For 8 crystals that contain molybdenum, the band gaps were calculated with PBE, using GPAW 26.7.0, and are given below. Before these calculations, all structures had been relaxed with PBE+D3(BJ). Unlike the other columns, the mean atomic mass followed directly from the chemical formula.

```
crystal            mean atomic mass (u)  band gap (eV)
Mo4Se7S (Pm)                       80.7           0.72
Mo2SbTe3 (P3m1)                   116.1           0.00
MoTeS (P-3m1)                      85.2           0.00
HfReWMoSe8 (Pmm2)                 106.4           0.00
MoTeS (Cm)                         85.2           0.65
ReWMo2Se8 (Pmm2)                   99.5           0.00
Mo2TeSeS2 (P3m1)                   77.1           0.34
MoSeS (Pm)                         69.0           0.76
```

Where the mean atomic mass was higher, the band gap was usually smaller. Mo4Se7S and Mo2TeSeS2 went against this. With a mean atomic mass of 80.7 u, Mo4Se7S exceeded Mo2TeSeS2, at 77.1 u, yet the band gap of Mo4Se7S was 0.72 eV and thus larger than the 0.34 eV of Mo2TeSeS2. Averaged over the 5 crystals that contain sulfur, the band gap was 0.49 eV. For the rest it was 0.00 eV.